# Calculated work function and density of states near the Fermi level for films with (110) faces that contain gold

Below you will find 7 films with (110) faces that contain gold with their work function and density of states near the Fermi level, all of them computed with PBEsol in SIESTA. The structures used here come from an earlier relaxation with PBE, not with the method used for these values.

```
crystal,crystal structure,film,work function (eV),DOS within 0.2 eV of the Fermi level (states/eV per atom)
CsNaAu2(110),P4/mmm,11.1 Å,3.0,0.090
AgAu(110),P4/mmm,6.2 Å,4.6,0.327
In4Au(110),Ccce,11.4 Å,3.9,0.388
LuInAu2(110),Heusler,9.8 Å,4.0,0.549
Hf4CuAuPt2(110),–,"9 Å, Au at the surface",3.8,0.859
VAu4(110),I4/m,13.8 Å,4.9,1.002
CoCuAuPt(110),Pmm2,4.4 Å,5.2,1.080
```

On the whole, the density of states near the Fermi level tends to be higher where the work function is larger. This does not hold for AgAu(110) and Hf4CuAuPt2(110). Although AgAu(110) has a larger work function, 4.6 eV against 3.8 eV, its density of states near the Fermi level of 0.327 states/eV per atom is lower than the 0.859 states/eV per atom of Hf4CuAuPt2(110). The density of states near the Fermi level ranges from 0.090 states/eV per atom for CsNaAu2(110) to 1.080 states/eV per atom for CoCuAuPt(110).